## A table of crystals that contain nitrogen: longitudinal speed of sound and Poisson's ratio

For each of 11 crystals that contain nitrogen, the table gives the longitudinal speed of sound and Poisson's ratio, computed with PET-OMat-S using the UPET code.

```
crystal      structure  longitudinal speed of sound (km/s)  Poisson's ratio
ScAlN2           P-4m2                                8.54           0.3245
VCrW2N4           P2/m                                7.38           0.2230
VW2N3             Amm2                                6.77           0.2907
Zr2HfMoN4         C2/m                                6.65           0.3018
Sc2Ga3InN6          R3                                6.61           0.3059
W7MoN8            Imm2                                6.52           0.2711
MgZnC2N4    I2_12_12_1                                5.93           0.3662
TiW5N6            C2/m                                5.49           0.3500
LaInN2          P4/mmm                                5.22           0.2856
TlCo3N           Pm-3m                                5.03           0.3167
AlIn6As5N2          Cm                                4.28           0.2896
```

Knowing the longitudinal speed of sound of a crystal in this table tells one little about its Poisson's ratio. For longitudinal speed of sound, ScAlN2 sits at the upper end of the table with 8.54 km/s and AlIn6As5N2 at the lower end with 4.28 km/s.